Calculated maximum atomic spin moment and formation energy of crystals of two elements

This section records the maximum atomic spin moment and formation energy calculated for 7 crystals of two elements. All values came from PBEsol calculations carried out in CP2K.

```
crystal  structure  max. spin moment of an atom (μB)  formation energy (eV/atom)
Mn2Au         Fmmm                              3.72                        0.02
Cr2O3         R-3c                              3.09                       -2.04
Fe5Ni2        C2/m                              2.51                        0.05
Fe4Co         I4/m                              2.47                       -0.03
CoCu         Fd-3m                              1.68                        0.13
Ru3Si        Fm-3m                              1.07                        0.06
CoRu3         Pmm2                              0.63                        0.08
```

The maximum atomic spin moment ranged from 0.63 μB for CoRu3 to 3.72 μB for Mn2Au. Crystals with a higher formation energy tended to have a smaller maximum atomic spin moment. This tendency did not hold for Mn2Au and Cr2O3. Although Mn2Au had the higher formation energy (0.02 eV/atom against -2.04 eV/atom), its maximum atomic spin moment of 3.72 μB was larger than the 3.09 μB of Cr2O3.